Calculated maximum shift of a host atom and defect formation energy of point defects in crystals that contain copper

For 13 point defects in crystals that contain copper, we calculated the maximum shift of a host atom and defect formation energy with r2SCAN, using VASP, and the results are collected in the table below.

| crystal | crystal structure | defect | max. shift of a host atom (Å) | defect formation energy (eV) |
|---|---|---|---|---|
| ZnCu2O4 | I4_1/a | Zn-on-Cu antisite, cell of 28 atoms | 0.10 | -0.263 |
| LiBeCuIr | F-43m | Li-on-Be antisite, cell of 32 atoms | 0.07 | 1.334 |
| KCu4Se3 | P4/mmm | N interstitial, cell of 33 atoms | 0.84 | 2.112 |
| Zr2CuSb3 | P-4m2 | Zr vacancy, cell of 23 atoms | 0.25 | 3.181 |
| MgCuSi | P-62m | Mg-on-Si antisite (next to 3 Cu and 6 Mg), cell of 27 atoms | 0.17 | 0.878 |
| CuBS2 | I-42d | Cu vacancy, cell of 31 atoms | 0.09 | 0.647 |
| Al4Cu | I4/mmm | H interstitial, cell of 26 atoms | 0.12 | 0.763 |
| KCuH3 | I4/mcm | H vacancy (1-fold site), cell of 29 atoms | 0.48 | 0.314 |
| Hf2Cu | I4/mmm | Hf-on-Cu antisite, cell of 27 atoms | 0.08 | 2.270 |
| Al2CuAuO4 | P-6m2 | O vacancy (next to 3 Al and 1 Cu), cell of 31 atoms | 0.34 | 6.131 |
| GaInCu2O4 | P-3m1 | Cu vacancy, cell of 31 atoms | 0.08 | 1.341 |
| Ca2Cu6P5 | I4/mmm | P vacancy (site 1 of 3), cell of 25 atoms | 0.16 | 1.712 |
| Ba2CuHgO4 | P4/mmm | Li interstitial, cell of 33 atoms | 1.50 | -0.418 |

Across these crystals, knowing the maximum shift of a host atom says little about the defect formation energy. The highest defect formation energy in the table belongs to the O vacancy in Al2CuAuO4 (6.131 eV), and the lowest belongs to the Li interstitial in Ba2CuHgO4 (-0.418 eV). The defect energies are for neutral defects, where atoms are exchanged with the pure elements.